For 7 point defects in crystals that contain magnesium, we calculated the gap between filled and empty levels, change in volume per atom, distance to the site's neighbours and maximum atomic spin moment with r2SCAN, running VASP. Here is what came out.

```
crystal       crystal structure                      defect  gap between filled and empty levels (eV)  change in volume (%)  mean distance to neighbours (Å)  max. spin moment of an atom (μB)
MgTe                   wurtzite  Mo-doped, cell of 48 atoms                                      0.52                -0.035                           2.8104                              3.07
MgS                   rock salt  Sb-doped, cell of 54 atoms                                      0.00                 1.987                           2.7688                              0.27
MgZnSe2                    P3m1                    5.56% Sb                                      0.00                 1.525                           2.7056                              0.29
Mg2ZnO3                   P-6m2  Cu-doped, cell of 36 atoms                                      1.08                -0.205                           2.0449                              0.64
MgCr4CoO8                 F-43m                     12.5% N                                      0.03                -0.890                           1.9452                              2.90
CaMgFeH6                  F-43m  Al-doped, cell of 36 atoms                                      0.00                 3.795                           1.7018                              0.26
Mg4Si2GeSnN8                 P1   B-doped, cell of 32 atoms                                      0.50                -1.746                           1.6187                              0.32
```

As a rough rule here, the larger the maximum atomic spin moment, the larger the gap between filled and empty levels. The trend does not hold for Mo-doped MgTe compared with Cu-doped Mg2ZnO3. With 3.07 μB against 0.64 μB, Mo-doped MgTe has the larger maximum atomic spin moment, but its gap between filled and empty levels of 0.52 eV is smaller than that of Cu-doped Mg2ZnO3, which is 1.08 eV.